Crystals that contain bromine: formation energy, degree of spin polarisation near the Fermi level and Fermi velocity

For 7 crystals that contain bromine we tabulate the formation energy, degree of spin polarisation near the Fermi level and Fermi velocity. These are computed results, obtained with PBE+D3(BJ) using VASP.

```
crystal         formation energy (eV/atom)  degree of spin polarisation (%)  mean Fermi velocity (×10⁵ m/s)
VPBr (P3m1)                        -0.4113                            95.05                           1.605
Fe2PBr (P4mm)                      -0.0744                            21.66                           2.527
VSeBrCl (Imm2)                     -0.7732                            88.90                           1.502
VSBrCl (Imm2)                      -0.8769                            98.51                           1.292
ZnNiBrN (R3m)                       0.1556                            17.15                           2.435
VTeBrCl (Imm2)                     -0.7125                            83.95                           2.621
VBrClO (Imm2)                      -1.5801                            99.96                           1.381
```

The highest degree of spin polarisation near the Fermi level in the table belongs to VBrClO, at 99.96 %, and the lowest to ZnNiBrN, at 17.15 %. As a general trend, a crystal with a higher degree of spin polarisation near the Fermi level tends to have a lower formation energy. One case running against this is VPBr, whose degree of spin polarisation near the Fermi level (95.05 %) exceeds that of VSeBrCl (88.90 %) while its formation energy (-0.4113 eV/atom) is higher than that of VSeBrCl (-0.7732 eV/atom).

Whether all of these crystals can be made is not something these calculations reveal, and some exist only on paper.